Below are 18 point defects in crystals that contain cadmium with their distance to the site's neighbours and substitution energy, all calculated with PET-OMat-S using UPET.

\begin{tabular}{lrrrr}
\hline
crystal & crystal structure & defect & mean distance to neighbours (Å) & substitution energy (eV) \\
\hline
MgCdS2 & P4/mmm & P-doped, cell of 32 atoms & 2.6426 & 2.3 \\
CdCl2 & – & Se-doped, sheet, cell of 36 atoms & 2.6304 & 2.2 \\
Cd2SeS & P3m1 & Sb-doped, cell of 36 atoms & 2.7462 & 2.0 \\
CdS & wurtzite & Au-doped, cell of 36 atoms & 2.6980 & 1.9 \\
CdAg2SiS4 & Pmn2\_1 & As-doped, cell of 32 atoms & 2.3262 & 1.6 \\
Cd5Te2SeS2 & R3m & P-doped, cell of 30 atoms & 2.5376 & 1.6 \\
Cd2TeSe & P-4m2 & V-doped, cell of 32 atoms & 2.6028 & 1.1 \\
MgZn2CdS4 & R3m & In-doped, cell of 32 atoms & 2.5407 & 1.0 \\
CdSe & zinc blende & Mn-doped, cell of 32 atoms & 2.5583 & 0.4 \\
HgCdTe2 & P-4m2 & Ga-doped, cell of 32 atoms & 2.7163 & 0.3 \\
CdPb3Se4 & R-3m & Al-doped, cell of 32 atoms & 2.6967 & 0.2 \\
Zn3Cd3SeS5 & Cm & Al-doped, cell of 24 atoms & 2.3683 & 0.2 \\
ZrCd2 & cubic Laves & Ag-doped, cell of 24 atoms & 2.7993 & 0.1 \\
CdCu2SnTe4 & I-42m & Ag-doped, cell of 32 atoms & 2.7728 & 0.0 \\
Al5Cd2 & I4/mmm & Ga-doped, cell of 35 atoms & 3.0086 & -0.1 \\
CdGeP2 & I-42d & S-doped, cell of 32 atoms & 2.5797 & -0.1 \\
MgZnCd2O4 & P3m1 & In-doped, cell of 32 atoms & 2.1044 & -0.7 \\
CdPd5Se & P4/mmm & Al-doped, cell of 28 atoms & 2.7920 & -1.3 \\
\hline
\end{tabular}

Sorting by distance to the site's neighbours does not sort the crystals by substitution energy in any clear way. With almost equal distance to the site's neighbours, 2.6980 Å for Au-doped CdS and 2.6967 Å for Al-doped CdPb3Se4, the two still differ clearly in substitution energy, 1.9 eV against 0.2 eV. The largest distance to the site's neighbours belongs to Ga-doped Al5Cd2, at 3.0086 Å, and the smallest distance to the site's neighbours to In-doped MgZnCd2O4, at 2.1044 Å. Those that contain zinc, 3 in all, average 2.3378 Å in distance to the site's neighbours. The remaining crystals average 2.6738 Å. All defects are neutral. Their energies refer to atoms exchanged with the pure elements.